The density and mean nearest-neighbour distance shown here were calculated for 14 crystals of space group P4/mmm with UPET at the PET-OMat-S level. Mean atomic masses are taken from the formulas, not from the calculations.

\begin{tabular}{lrrr}
\hline
crystal & mean atomic mass (u) & density (g/cm³) & mean nearest-neighbour distance (Å) \\
\hline
MgNi2RhC & 51.3 & 7.19 & 2.10 \\
K2NbVO6 & 31.8 & 4.24 & 2.11 \\
CoRuSi2 & 54.0 & 7.63 & 2.46 \\
CoMo & 77.4 & 9.66 & 2.53 \\
FeNi3Pt2 & 103.7 & 13.54 & 2.56 \\
Fe6PtGe & 75.3 & 10.04 & 2.56 \\
Al3AuRu2 & 80.0 & 9.25 & 2.60 \\
Ba2VAlSe6 & 82.6 & 5.36 & 2.71 \\
Ta3Si5 & 85.4 & 9.30 & 2.75 \\
TaW2Mo & 161.1 & 16.20 & 2.78 \\
AgPd & 107.1 & 10.81 & 2.84 \\
Sr2SeS & 71.6 & 4.01 & 3.09 \\
MnHg3 & 164.2 & 12.69 & 3.12 \\
Cs2SnPbBr6 & 107.1 & 4.21 & 3.21 \\
\hline
\end{tabular}

In general, the mean nearest-neighbour distance increases with the mean atomic mass, though not in every case. FeNi3Pt2 and Sr2SeS go against this. FeNi3Pt2 has the higher mean atomic mass (103.7 u against 71.6 u), yet its mean nearest-neighbour distance, 2.56 Å, is smaller than that of Sr2SeS, 3.09 Å. Cs2SnPbBr6 and MgNi2RhC mark the two ends of the range in mean nearest-neighbour distance, with 3.21 Å and 2.10 Å.